The table below lists maximum atomic spin moment, density, formation energy and volume per atom for 10 crystals of space group Amm2, all calculated at the PBE level with VASP 6.6.1.

\begin{tabular}{lrrrr}
\hline
crystal & max. spin moment of an atom (μB) & density (g/cm³) & formation energy (eV/atom) & volume per atom (Å³) \\
\hline
Zn2CdCuO4 & 0.512 & 5.50 & -0.995 & 14.00 \\
Rb3KNi2O4 & 1.208 & 3.44 & -1.150 & 23.03 \\
MnCu7Bi4 & 3.404 & 10.06 & 0.124 & 18.37 \\
Fe3Ni2IrB6 & 1.202 & 8.90 & -0.282 & 8.43 \\
Fe5NiGeSn & 2.354 & 8.50 & -0.021 & 12.93 \\
Ga2FeAg & 2.391 & 8.12 & 0.097 & 15.49 \\
NbFeSn2O6 & 3.917 & 5.72 & -1.699 & 13.99 \\
KScRu2O6 & 0.558 & 5.20 & -1.540 & 12.21 \\
V2AsPO8 & 1.851 & 4.02 & -1.918 & 11.57 \\
FePtB2 & 1.359 & 11.94 & -0.105 & 9.48 \\
\hline
\end{tabular}

Looking across the table, formation energy and density tend to rise together, although the trend is not strict. The trend does not hold for Rb3KNi2O4 and NbFeSn2O6. Although Rb3KNi2O4 has the higher formation energy (-1.150 eV/atom against -1.699 eV/atom), its density is lower: 3.44 g/cm³ against 5.72 g/cm³. Of the crystals listed, 5 contain oxygen. Their mean density is 4.78 g/cm³, while the remaining ones average 9.50 g/cm³. For density, the range runs from 3.44 g/cm³ for Rb3KNi2O4 up to 11.94 g/cm³ for FePtB2.